This table holds calculated formation energy and minimum direct gap for 17 crystals of space group Imm2. The method was PBEsol, run in VASP. The mean atomic mass is not a calculated result. It follows directly from the formula. Not all of these crystals are known to be makeable. Some exist only on paper, and these calculations do not settle the matter.

| crystal | formation energy (eV/atom) | mean atomic mass (u) | minimum direct gap (eV) |
|---|---|---|---|
| Si7Ge3 | 0.010 | 41.4 | 0.67 |
| Hg2PbTe2Se | -0.139 | 157.1 | 0.47 |
| Al2GaSbAs2 | -0.288 | 65.9 | 1.04 |
| AlGa4As5 | -0.335 | 68.0 | 0.61 |
| B3PN2 | -0.629 | 15.2 | 0.46 |
| Zn3Se2S | -0.710 | 64.4 | 1.43 |
| MgZn3CdSe5 | -0.740 | 72.8 | 1.16 |
| MgPb2SeS2 | -0.776 | 97.0 | 1.02 |
| Mg2Pb3SeS4 | -0.824 | 87.7 | 1.00 |
| Mg2Cd3SeS4 | -0.869 | 59.3 | 0.81 |
| AlGa2N3 | -0.913 | 34.7 | 2.44 |
| CaZn2SeS2 | -1.068 | 52.3 | 1.80 |
| Zn2GeO3 | -1.206 | 41.9 | 0.88 |
| Sc2Al2GaN5 | -1.352 | 28.4 | 2.48 |
| ZrSiO4 | -3.055 | 30.6 | 5.00 |
| BaSrTi2O6 | -3.244 | 41.7 | 1.96 |
| SrCaTi2O6 | -3.270 | 31.9 | 2.27 |

Here minimum direct gap and formation energy mostly move in opposite directions. A larger minimum direct gap usually comes with a lower formation energy. Zn3Se2S is an exception. Its minimum direct gap is larger than that of Zn2GeO3 (1.43 eV against 0.88 eV). Yet its formation energy is higher: -0.710 eV/atom against -1.206 eV/atom.